## Table of crystals that contain tin with band gap, extinction coefficient at 193 nm, refractive index at 589 nm and extinction coefficient at 589 nm

The following table holds calculated band gap, extinction coefficient at 193 nm, refractive index at 589 nm and extinction coefficient at 589 nm for 7 crystals that contain tin. VASP was used with TASK for all of them. Structure relaxation was done separately, with r2SCAN.

```json
[
  {"crystal": "BaSnO3 (cubic perovskite)", "band gap (eV)": 2.255, "extinction coefficient at 193 nm": 0.2, "refractive index at 589 nm": 1.9, "extinction coefficient at 589 nm": 0.00},
  {"crystal": "Si3Sn3N8 (Pm)", "band gap (eV)": 2.645, "extinction coefficient at 193 nm": 0.6, "refractive index at 589 nm": 2.1, "extinction coefficient at 589 nm": 0.00},
  {"crystal": "ZrSnPb2O6 (P4/mmm)", "band gap (eV)": 3.733, "extinction coefficient at 193 nm": 1.3, "refractive index at 589 nm": 2.3, "extinction coefficient at 589 nm": 0.00},
  {"crystal": "HfSnPb2O6 (P4/mmm)", "band gap (eV)": 3.839, "extinction coefficient at 193 nm": 1.3, "refractive index at 589 nm": 2.2, "extinction coefficient at 589 nm": 0.00},
  {"crystal": "Ba2NbSnO6 (Fm-3m)", "band gap (eV)": 0.000, "extinction coefficient at 193 nm": 1.5, "refractive index at 589 nm": 1.6, "extinction coefficient at 589 nm": 0.03},
  {"crystal": "NbSnPb2O6 (P4/mmm)", "band gap (eV)": 0.000, "extinction coefficient at 193 nm": 1.6, "refractive index at 589 nm": 1.6, "extinction coefficient at 589 nm": 0.20},
  {"crystal": "Si3Sn3P8 (Pm)", "band gap (eV)": 0.000, "extinction coefficient at 193 nm": 2.4, "refractive index at 589 nm": 3.7, "extinction coefficient at 589 nm": 0.72}
]
```

Compare the band gap with the extinction coefficient at 589 nm. Where the band gap is larger, the extinction coefficient at 589 nm tends to be lower.